For 8 crystals of three elements I have computed the Fermi velocities with WC, using SIESTA 5.4.2. The results are collected in the table below. Before these calculations, I relaxed the structures with a different method, PBE. The mean atomic mass in the table is not a result of the calculations. It follows directly from the chemical formula.

| crystal | structure | mean atomic mass (u) | mean Fermi velocity (×10⁵ m/s) |
|---|---|---|---|
| GaCuO2 | R3m | 41 | 1.751 |
| Al2CoRu | Heusler | 53 | 4.523 |
| Nb2AsP | Imm2 | 73 | 3.049 |
| ScInCu2 | Heusler | 72 | 6.060 |
| TaCrN2 | Imm2 | 65 | 2.645 |
| TaMoN2 | Imm2 | 76 | 4.915 |
| TaWN2 | Imm2 | 98 | 5.472 |
| InCuO2 | R3m | 53 | 1.859 |

A higher mean atomic mass goes, in most cases, with a higher Fermi velocity. I note an exception in TaMoN2 and ScInCu2. Although TaMoN2 has a higher mean atomic mass (76 u) than ScInCu2 (72 u), its Fermi velocity of 4.915 ×10⁵ m/s is lower than the 6.060 ×10⁵ m/s found for ScInCu2.

Going down the group in the series TaCrN2 2.645 ×10⁵ m/s, TaMoN2 4.915 ×10⁵ m/s, TaWN2 5.472 ×10⁵ m/s, I find that the Fermi velocity increases at every step. The Fermi velocity ranges from 1.751 ×10⁵ m/s for GaCuO2 to 6.060 ×10⁵ m/s for ScInCu2. Although the mean atomic mass of Nb2AsP (73 u) is close to that of ScInCu2 (72 u), their Fermi velocities differ markedly, at 3.049 ×10⁵ m/s and 6.060 ×10⁵ m/s.